# Calculated ionisation energy, electron affinity and band gap for films with (0001) faces

Table of ionisation energy, electron affinity and band gap, calculated with HSE06@PBE in GPAW, covering 11 films with (0001) faces. Structures were relaxed beforehand with PBE.

```
crystal         crystal structure                     film  ionisation energy (eV)  electron affinity (eV)  band gap (eV)
K3P(0001)                P6_3/mmc                   15.2 Å                    2.55                    1.75           0.80
Al5In2N7(0001)                  –  15 Å, In at the surface                    3.33                    2.28           1.05
CaMg2Sb2(0001)              P-3m1                   22.7 Å                    4.24                    2.47           1.77
SrCd2P2(0001)               P-3m1                   22.0 Å                    4.63                    3.25           1.38
Si(0001)                 P6_3/mmc         12.7 Å, H-capped                    4.87                    3.54           1.33
AlN(0001)                P6_3/mmc                   14.6 Å                    6.00                    1.68           4.32
MgGeO3(0001)                  R-3                    4.6 Å                    6.41                    1.57           4.83
Y2O3(0001)                  P-3m1                    5.9 Å                    7.60                    2.09           5.51
AlGaO3(0001)                  R-3                   13.4 Å                    7.87                    2.60           5.27
SnO2(0001)                 P3_121                   12.8 Å                    8.79                    5.82           2.98
GeO2(0001)                 P3_121                   11.5 Å                    9.73                    4.60           5.13
```

Of all entries, Y2O3(0001) shows the largest band gap (5.51 eV) and K3P(0001) the smallest (0.80 eV). The ionisation energy broadly follows the band gap: a larger band gap usually comes with a higher ionisation energy. CaMg2Sb2(0001) goes against this: its band gap is larger than that of Si(0001) (1.77 eV against 1.33 eV), yet its ionisation energy of 4.24 eV is lower than the 4.87 eV of Si(0001).